# Minimum direct gap, maximum zone-centre phonon frequency without LO shift, shear modulus and minimum optical phonon frequency for a set of crystals of space group C2/m that contain oxygen

I calculated the minimum direct gap, maximum zone-centre phonon frequency without LO shift, shear modulus and minimum optical phonon frequency of 9 crystals of space group C2/m that contain oxygen with r2SCAN, using the unnamed code, and collected the results in the table below.

| crystal | minimum direct gap (eV) | max. phonon at Γ, no LO shift (cm⁻¹) | shear modulus (GPa) | min. optical phonon at Γ (cm⁻¹) |
|---|---|---|---|---|
| ScIn2Cu3O6 | 1.40 | 677.6 | 41 | 63.69 |
| Mg2ZnHg3O6 | 2.11 | 674.1 | 26 | 82.40 |
| MgNb2O6 | 4.41 | 870.7 | 50 | -91.22 |
| InCu7O4 | 0.70 | 656.6 | 8 | 33.72 |
| LaInCu2O4 | 1.57 | 663.9 | 27 | 70.52 |
| BaMg2Hg3O6 | 2.49 | 677.1 | 26 | 32.27 |
| Tl2CuAuO2 | 1.39 | 622.3 | 5 | 43.87 |
| Cs2CuAuO2 | 1.40 | 607.7 | 6 | 29.68 |
| InAu7O4 | 0.88 | 581.3 | 5 | 11.20 |

- Of the crystals in the table, 3 contain gold. Their mean shear modulus is 5 GPa, while the others average 30 GPa.
- Crystals with a higher shear modulus mostly have a higher maximum zone-centre phonon frequency without LO shift as well.
- Compare LaInCu2O4 with BaMg2Hg3O6. With 27 GPa against 26 GPa, LaInCu2O4 has a higher shear modulus, yet its maximum zone-centre phonon frequency without LO shift of 663.9 cm⁻¹ is lower than the 677.1 cm⁻¹ of BaMg2Hg3O6.

I write imaginary frequencies with a minus sign. A structure with such a frequency is not stable in the form shown here. I should point out that these calculations say nothing about whether every crystal listed can actually be made. Some are known only on paper.